### Computed maximum shift of a host atom and maximum gap near the Fermi level of selected point defects in crystals that contain tellurium

The table lists the maximum shift of a host atom and maximum gap near the Fermi level of 14 point defects in crystals that contain tellurium, calculated with PBEsol in VASP 6.6.1.

```
crystal      crystal structure                                                              defect  max. shift of a host atom (Å)  max. gap near the Fermi level (eV)
Mg3HgTe3S                 P3m1                                    O interstitial, cell of 33 atoms                          1.042                               0.926
ScBiTe2Se                    –  Se-on-Te antisite (next to 2 Bi and 1 Sc), sheet, cell of 20 atoms                          0.087                               0.700
Zn4Te3S                  P-43m                                 Te-on-Zn antisite, cell of 32 atoms                          0.663                               0.689
MgHgTe2                    R3m                                 Te-on-Hg antisite, cell of 28 atoms                          0.294                               0.686
Cd2TeSe                    R3m         Te-on-Cd antisite (next to 3 Se and 1 Te), cell of 28 atoms                          0.229                               0.483
PbTe                 rock salt                                    O interstitial, cell of 33 atoms                          0.688                               0.471
MgCd3Te2Se2                 Pm                                        Mg vacancy, cell of 31 atoms                          0.489                               0.464
SnPb4TeS4                   Cm                          Pb vacancy (site 1 of 4), cell of 29 atoms                          0.177                               0.422
Pb5Te2Se3                 R-3m                                   Cu interstitial, cell of 31 atoms                          0.225                               0.371
Pb2TeS                    R-3m                                    O interstitial, cell of 29 atoms                          0.665                               0.304
Zn3Cd3Te5Se               P3m1         Te-on-Zn antisite (next to 1 Se and 3 Te), cell of 36 atoms                          0.503                               0.277
Bi2Sb2Te5Se                  –         Bi vacancy (next to 2 Se and 4 Te), sheet, cell of 19 atoms                          1.840                               0.222
YTeF                      R-3m                                         F vacancy, cell of 23 atoms                          0.648                               0.220
BiSbTe2Se                   Cm                          Te vacancy (site 3 of 4), cell of 29 atoms                          0.327                               0.218
```

Maximum gap near the Fermi level and maximum shift of a host atom show no systematic correlation here. Mean maximum gap near the Fermi level: 0.692 eV for the 3 crystals that contain magnesium, 0.398 eV for the rest. The O interstitial in Mg3HgTe3S has the largest maximum gap near the Fermi level in the table (0.926 eV), and the Te vacancy in BiSbTe2Se has the smallest maximum gap near the Fermi level (0.218 eV).